Using VASP 6.6.1 with r2SCAN, we computed the density of states near the Fermi level, surface energy and work function of 13 films that contain hafnium, and the table reports the results.

```
crystal           crystal structure    film  DOS within 0.2 eV of the Fermi level (states/eV per atom)  surface energy (J/m²)  work function (eV)
Hf2Ge(101)                   I4/mcm   4.1 Å                                                       0.95                  2.087                3.72
HfCoNiSi2(100)               P4/nmm   5.5 Å                                                       0.88                  2.620                4.63
HfNi2Sb(10-10)             P6_3/mmc  10.8 Å                                                       0.65                  2.199                3.77
HfTaN2(11-20)                 P-6m2   4.5 Å                                                       0.65                  2.534                4.11
ZrHfN2(010)                    C2/m   4.7 Å                                                       0.60                  2.648                3.80
HfWO4(010)                     Cmmm  10.4 Å                                                       0.56                  1.061                3.03
Hf4BiAsP2(11-20)              P-6m2   7.5 Å                                                       0.55                  1.622                4.08
HfCo4Ge6(001)                 I-42m   8.5 Å                                                       0.50                  1.350                5.06
HfCu2P2(10-11)                P-3m1   8.6 Å                                                       0.40                  1.779                5.35
HfTaNbC3(010)                  Imm2   4.5 Å                                                       0.36                  1.878                3.10
HfTiCN(110)                  P4/mmm   4.4 Å                                                       0.31                  1.773                2.75
Hf2NbC3(001)                 I4/mmm  20.4 Å                                                       0.21                  1.836                3.52
HfB2(10-11)                  P6/mmm  19.2 Å                                                       0.15                  3.059                4.29
```

The density of states near the Fermi level ranges from 0.15 states/eV per atom for HfB2(10-11) to 0.95 states/eV per atom for Hf2Ge(101). The data give no clear sign that the density of states near the Fermi level depends on the surface energy. The 3 crystals that contain carbon have a mean density of states near the Fermi level of 0.29 states/eV per atom, the others one of 0.59 states/eV per atom.